### Calculated minimum direct gap, electron affinity and ionisation energy for films that contain potassium

Calculated quantities: minimum direct gap, electron affinity and ionisation energy. Set: 18 films that contain potassium. Method: HSE06@PBE. Program: GPAW 26.7.0. Structural relaxation was performed separately, with PBE.

```
crystal,crystal structure,film,minimum direct gap (eV),electron affinity (eV),ionisation energy (eV)
K4ZnP2(11-20),R-3m,14.1 Å,1.05,2.16,3.211
KClO4(001),–,"7 Å, O at the surface",7.42,1.41,8.824
K3BrCl2(11-20),P-6m2,4.5 Å,5.72,1.59,7.292
KBrO3(11-20),R3m,12.1 Å,5.65,1.93,7.579
CsKTe3(110),Cmc2_1,20.8 Å,1.08,3.67,4.748
K2PtF6(10-10),P-3m1,20.4 Å,4.60,2.79,7.395
KBiS2(11-20),R-3m,8.3 Å,2.75,2.25,4.977
KAlMo2O8(10-10),P-3m1,9.7 Å,2.21,5.42,7.551
K3P(0001),P6_3/mmc,10.1 Å,0.89,1.73,2.536
KAlF4(100),I-4m2,14.6 Å,8.38,2.40,10.764
KI(001),–,"11 Å, K at the surface",4.81,1.58,6.388
KNaCl2(110),–,"8 Å, K at the surface",5.58,1.03,6.611
K2Au2GeSe4(010),Fddd,14.0 Å,2.22,3.56,5.777
K2SiF6(110),Fm-3m,8.8 Å,8.76,1.37,10.124
K2NaCl3(110),I4/mmm,12.4 Å,6.08,1.20,7.275
RbKS(111),–,"9 Å, K at the surface",2.93,1.28,4.032
KNa2AuO2(001),Pnnm,4.0 Å,2.64,0.73,3.364
KNaSe(001),Pnma,8.8 Å,2.57,1.41,3.981
```

The largest value of ionisation energy is found for KAlF4(100), the smallest for K3P(0001). The two values are 10.764 eV and 2.536 eV. In general, where the ionisation energy is higher, the minimum direct gap is larger too. KAlMo2O8(10-10) and KI(001) deviate from this tendency. KAlMo2O8(10-10) has the higher ionisation energy of the two (7.551 eV against 6.388 eV), yet its minimum direct gap is smaller than that of KI(001) (2.21 eV against 4.81 eV).